Computed minimum direct gap and density of crystals that contain cadmium

For 8 crystals that contain cadmium, the table gives the minimum direct gap and density, as calculated with PBE in GPAW.

<table>
<tr><th>crystal</th><th>minimum direct gap (eV)</th><th>density (g/cm³)</th></tr>
<tr><td>MgCdHF3 (Cmcm)</td><td>4.4</td><td>4.141</td></tr>
<tr><td>Be4CdTe4S (Imm2)</td><td>2.3</td><td>4.959</td></tr>
<tr><td>BaCdFeH6 (F-43m)</td><td>1.6</td><td>5.144</td></tr>
<tr><td>CdPbSe2 (P-4m2)</td><td>1.1</td><td>5.675</td></tr>
<tr><td>MgCd3Te4 (Amm2)</td><td>1.0</td><td>5.101</td></tr>
<tr><td>ZnCdSe2 (R3m)</td><td>0.6</td><td>5.260</td></tr>
<tr><td>ZnCdSnO4 (Pmc2_1)</td><td>0.6</td><td>6.410</td></tr>
<tr><td>Cd4Te3Se (P-43m)</td><td>0.5</td><td>5.529</td></tr>
</table>

Density and minimum direct gap mostly run opposite: a higher density usually means a smaller minimum direct gap. An exception: the density of CdPbSe2 is higher than that of ZnCdSe2 (5.675 g/cm³ against 5.260 g/cm³), but its minimum direct gap is larger (1.1 eV against 0.6 eV). The highest density belongs to ZnCdSnO4, at 6.410 g/cm³. The lowest belongs to MgCdHF3, at 4.141 g/cm³.